This table collects calculated Debye temperature, mean nearest-neighbour distance and minimum direct gap for 14 crystals that contain germanium. The method throughout is r2SCAN, and the program is VASP.

```
crystal               elastic Debye temperature (K)  mean nearest-neighbour distance (Å)  minimum direct gap (eV)
CsGeI2Cl (P4/mmm)                            175.67                                 3.05                     0.56
GeSe2 (I-42d)                                181.06                                 2.37                     2.23
CsGeI2F (P4/mmm)                             183.66                                 2.87                     0.84
GeSnO4 (F-43m)                               313.54                                 1.76                     2.80
SiGe7 (Amm2)                                 341.64                                 2.43                     0.47
Mg2Ge (antifluorite)                         471.71                                 2.75                     1.69
SiGe (Pm)                                    474.32                                 2.39                     0.54
SiGe (I2_12_12_1)                            475.26                                 2.38                     0.90
Si3Ge (Fmm2)                                 485.45                                 2.36                     0.55
Si3Ge (Cmcm)                                 550.05                                 2.36                     0.77
Si7Ge (Pm)                                   596.77                                 2.35                     0.60
Si7Ge (Amm2)                                 600.01                                 2.36                     0.85
ZrGeO4 (Cmmm)                                664.25                                 1.94                     1.93
GeO2 (Pa-3)                                  819.77                                 1.92                     1.85
```

The highest Debye temperature in the table belongs to GeO2 (819.77 K). The lowest Debye temperature belongs to CsGeI2Cl (175.67 K). As a rule, crystals with a larger mean nearest-neighbour distance have a lower Debye temperature, though the tendency is not strict. Compare Si3Ge (Fmm2) with GeSnO4: the mean nearest-neighbour distance of Si3Ge (Fmm2) is larger (2.36 Å against 1.76 Å), while its Debye temperature is higher (485.45 K against 313.54 K). This runs against the tendency. The same departure from the tendency also appears for Mg2Ge and GeSe2: the mean nearest-neighbour distance of Mg2Ge is larger (2.75 Å versus 2.37 Å), but its Debye temperature is higher, at 471.71 K compared with 181.06 K. Although the mean nearest-neighbour distance of GeSe2 (2.37 Å) is close to that of Si7Ge (Pm) (2.35 Å), their Debye temperatures are well apart, at 181.06 K and 596.77 K.